The table below lists the minimum direct gaps of 12 crystals of space group Cc, as calculated with PBE in GPAW 26.7.0. It should be noted that the mean atomic mass is taken from the formula rather than from the calculations.

| crystal | minimum direct gap (eV) | mean atomic mass (u) |
|---|---|---|
| HfCO4 | 4.46 | 42 |
| Si3Ge3N8 | 3.19 | 30 |
| AlInO3 | 2.33 | 38 |
| Na3WN3 | 1.79 | 42 |
| BiSbS3 | 1.60 | 85 |
| ScInTe3 | 1.19 | 109 |
| BiSbSe3 | 0.99 | 114 |
| InSbTe3 | 0.72 | 124 |
| ScSbTe3 | 0.71 | 110 |
| YInTe3 | 0.63 | 117 |
| BiSbTe3 | 0.50 | 143 |
| Hg4GeS6 | 0.35 | 97 |

HfCO4 is found to have the largest minimum direct gap in the table (4.46 eV), while Hg4GeS6 has the smallest (0.35 eV). Crystals with a higher mean atomic mass mostly have a smaller minimum direct gap. This does not hold for InSbTe3 and Hg4GeS6. The mean atomic mass of InSbTe3 is higher (124 u against 97 u), but its minimum direct gap is larger (0.72 eV against 0.35 eV). Along BiSbS3 1.60 eV, BiSbSe3 0.99 eV, BiSbTe3 0.50 eV, where only one element moves down its group, each step is accompanied by a fall in the minimum direct gap. Averaged over the 5 crystals that contain tellurium, the minimum direct gap is 0.75 eV, and averaged over the others, 2.10 eV.